We report the calculated band gap, mean nearest-neighbour distance and density of 8 crystals of space group R3m that contain phosphorus. All values come from revTPSS runs in VASP 6.6.1.

```
crystal,band gap (eV),mean nearest-neighbour distance (Å),density (g/cm³)
Al2SbP,0.53,2.45,3.466
K4ZnAsP,1.04,2.87,2.203
AlBP2,0.53,2.08,2.588
Al5As4P,1.40,2.43,3.439
AlInP2,1.34,2.41,3.666
Ga2SbP,0.00,2.44,4.966
In2AsP,0.15,2.59,5.119
In5Sb4P,0.00,2.75,5.463
```

A higher density mostly goes with a smaller band gap. Compared with AlBP2, AlInP2 has a higher density, 3.666 g/cm³ against 2.588 g/cm³, and nevertheless a larger band gap, 1.34 eV against 0.53 eV.

Al2SbP and Al5As4P have nearly the same density (3.466 g/cm³ and 3.439 g/cm³) but clearly different band gaps (0.53 eV and 1.40 eV). A mean band gap of 0.18 eV is found for the 3 crystals that contain antimony, against 0.89 eV for all others.